## A table of mean nearest-neighbour distance, surface energy, band gap and ionisation energy for films with (100) faces that contain oxygen

The mean nearest-neighbour distance, surface energy, band gap and ionisation energy shown for these 8 films with (100) faces that contain oxygen are calculated values, obtained with PBEsol in the unnamed plane-wave code.

```
crystal          crystal structure    film  mean nearest-neighbour distance (Å)  surface energy (J/m²)  band gap (eV)  ionisation energy (eV)
ThGeO4(100)               I4_1/amd  10.9 Å                               1.8536                  0.783            3.6                    7.04
AlIn2Cu3O6(100)               C2/m   5.1 Å                               1.8927                  1.342            1.1                    5.52
Ga2O3(100)                    Pbcn   7.4 Å                               1.8938                  1.198            2.5                    6.61
Ba2Cu2O3(100)                 C2/m   6.5 Å                               1.9623                  0.522            1.7                    3.42
Mg5Zn2O7(100)                 C2/m   9.4 Å                               2.0393                  1.344            2.0                    4.68
Hf2N2O(100)                   C2/m  17.8 Å                               2.0906                  1.740            1.9                    4.88
Ca2PtO4(100)                  Pbam  14.3 Å                               2.0926                  1.875            0.5                    4.16
Ba2ZrO4(100)                I4/mmm   8.3 Å                               2.2095                  0.858            2.9                    3.88
```

Sorting the table by mean nearest-neighbour distance reveals a broad trend: crystals with a larger mean nearest-neighbour distance mostly have a lower ionisation energy. Hf2N2O(100) and Ba2Cu2O3(100) do not fit the pattern. The mean nearest-neighbour distance of Hf2N2O(100), 2.0906 Å, is larger than that of Ba2Cu2O3(100), 1.9623 Å, but its ionisation energy is higher: 4.88 eV versus 3.42 eV. Across the table, ionisation energies run from 3.42 eV for Ba2Cu2O3(100) to 7.04 eV for ThGeO4(100).